The table lists 20 crystals that contain vanadium with their elastic constant C11, Debye temperature and elastic constant C44. All values were calculated with PET-OMat-S in UPET.

| crystal | structure | C11 (GPa) | elastic Debye temperature (K) | C44 (GPa) |
|---|---|---|---|---|
| V2AlN | P6_3/mmc | 287 | 671.83 | 119.74 |
| VAlSiC | R3m | 246 | 660.17 | 87.65 |
| TaV2C3 | P-62c | 485 | 634.09 | 110.63 |
| V2CoNiSi2 | R3m | 308 | 565.36 | 89.87 |
| Nb2V2Si4As3P | I4mm | 334 | 558.94 | 93.24 |
| ZrV2H4 | I4_1/a | 241 | 552.07 | 62.33 |
| HfVO4 | I4_1md | 433 | 548.87 | 106.10 |
| Hf2TiVN4 | I4/mmm | 501 | 544.99 | 95.77 |
| TiVO3 | cubic perovskite | 283 | 540.40 | 47.22 |
| V2SiN | P4/mmm | 296 | 537.23 | 31.95 |
| V6CoRh | Pm-3 | 374 | 502.52 | 75.69 |
| VMo4Si2Ge | I4/mcm | 389 | 501.31 | 95.30 |
| VNiSi | half-Heusler | 238 | 501.16 | 82.33 |
| TiVMnRu | P4mm | 402 | 493.52 | 72.20 |
| TiVIrMo | F-43m | 413 | 420.27 | 85.62 |
| VWSi | I4mm | 304 | 393.79 | 77.52 |
| Zr2VC | P6_3/mmc | 204 | 353.67 | 35.47 |
| Na4VO4 | I-4 | 48 | 352.79 | 23.49 |
| Ta2NbVSi2 | P3m1 | 218 | 260.98 | 66.34 |
| Zr7V | P-6m2 | 115 | 219.61 | 27.52 |

In general, a higher Debye temperature goes with a higher elastic constant C44. An exception to the trend: ZrV2H4 has a higher Debye temperature than VMo4Si2Ge (552.07 K against 501.31 K), but a lower elastic constant C44 (62.33 GPa against 95.30 GPa).